### Crystals that contain cadmium: maximum atomic spin moments

For 18 crystals that contain cadmium, maximum atomic spin moments were calculated with LDA using CP2K 2026.2 and are tabulated below. Geometries come from a prior relaxation with PBEsol. The formula alone gives the mean atomic mass. It is not a calculated result.

| crystal | structure | max. spin moment of an atom (μB) | mean atomic mass (u) |
|---|---|---|---|
| MnCdTe2 | R3m | 4.733 | 105.64 |
| MnCd2Te2Se | Imm2 | 4.681 | 102.32 |
| Mn2Cd2Te3Se | Cm | 4.720 | 99.56 |
| MnCdTeSe | Cm | 4.741 | 93.48 |
| MnCdSe2 | Cm | 4.537 | 81.32 |
| Cr2CdSe4 | spinel | 3.286 | 76.04 |
| Mn5CdTe | P4/mmm | 3.601 | 73.53 |
| MgCr4CdSe8 | F-43m | 3.296 | 69.75 |
| MnCdSeS | Cm | 4.492 | 69.59 |
| Mn5CdSe | P4/mmm | 3.647 | 66.58 |
| MnCdCoSi | P4mm | 2.686 | 63.59 |
| Mn2CdSi | P4/mmm | 2.481 | 62.59 |
| MnCdS2 | Cm | 4.469 | 57.87 |
| Mn3Cd3O8 | C2/m | 3.839 | 45.00 |
| Mn2CdSnO6 | P-3m1 | 3.701 | 43.70 |
| Ga4CdCuO8 | F-43m | 0.589 | 41.63 |
| Mn2CdSiO6 | P-3m1 | 3.809 | 34.64 |
| Cr2CdSiO6 | P-3m1 | 2.171 | 34.05 |

The maximum atomic spin moment is largest for MnCdTeSe (4.741 μB) and smallest for Ga4CdCuO8 (0.589 μB). Crystals with a higher mean atomic mass mostly have a larger maximum atomic spin moment. Cr2CdSe4 is an exception: its mean atomic mass is higher than that of MnCdS2 (76.04 u against 57.87 u), yet its maximum atomic spin moment is smaller (3.286 μB against 4.469 μB). MnCdCoSi and Mn2CdSiO6 also depart from the tendency: the mean atomic mass of MnCdCoSi is higher (63.59 u against 34.64 u), but its maximum atomic spin moment is smaller (2.686 μB against 3.809 μB).